The density and mean nearest-neighbour distance of 15 crystals of space group R3m were calculated with PBEsol, using SIESTA, and are given in the table. Mean atomic mass is taken from the formula alone.

<table>
<tr><th>crystal</th><th>mean atomic mass (u)</th><th>density (g/cm³)</th><th>mean nearest-neighbour distance (Å)</th></tr>
<tr><td>TaWCN</td><td>98</td><td>15.2</td><td>2.138</td></tr>
<tr><td>GaAlSb2</td><td>85</td><td>4.8</td><td>2.669</td></tr>
<tr><td>MgZnS2</td><td>38</td><td>3.0</td><td>2.364</td></tr>
<tr><td>Cd4Te3Se</td><td>114</td><td>5.8</td><td>2.749</td></tr>
<tr><td>Mg2Hg3SeS4</td><td>86</td><td>5.6</td><td>2.512</td></tr>
<tr><td>Ni4AgPdSn2</td><td>86</td><td>10.0</td><td>2.615</td></tr>
<tr><td>MgGa2O4</td><td>33</td><td>5.1</td><td>1.948</td></tr>
<tr><td>Cu2Ag3PdSn2</td><td>99</td><td>9.9</td><td>2.762</td></tr>
<tr><td>GeSe</td><td>76</td><td>5.6</td><td>2.686</td></tr>
<tr><td>Cd2TeS</td><td>96</td><td>5.4</td><td>2.626</td></tr>
<tr><td>MgSiN2</td><td>20</td><td>3.0</td><td>1.794</td></tr>
<tr><td>KHO</td><td>19</td><td>2.2</td><td>1.488</td></tr>
<tr><td>TiRuCN</td><td>44</td><td>7.3</td><td>2.022</td></tr>
<tr><td>Al2In2SbAs3</td><td>79</td><td>4.8</td><td>2.566</td></tr>
<tr><td>Ga4InSb3P2</td><td>82</td><td>5.1</td><td>2.505</td></tr>
</table>

Density spans from 2.2 g/cm³ for KHO to 15.2 g/cm³ for TaWCN. Mean atomic mass tends to be higher where density is higher. TiRuCN and GaAlSb2 go against this: TiRuCN has the higher density (7.3 g/cm³ against 4.8 g/cm³) but the lower mean atomic mass (44 u against 85 u). Volume per atom: 29.383 Å³ for GaAlSb2, 9.904 Å³ for TiRuCN. Because of this, GaAlSb2 is less dense than TiRuCN even though its atoms are heavier. The same holds for Ni4AgPdSn2 and Cd4Te3Se, with 10.0 g/cm³ and 5.8 g/cm³ for density, and 86 u and 114 u for mean atomic mass. So Ni4AgPdSn2 combines the higher density with the lower mean atomic mass. The lower density of Cd4Te3Se comes from a larger volume per atom (32.852 Å³, against 14.212 Å³ for Ni4AgPdSn2), which more than makes up for its heavier atoms. Crystals that contain nitrogen (3 of them) average 8.5 g/cm³ in density. The others average 5.6 g/cm³.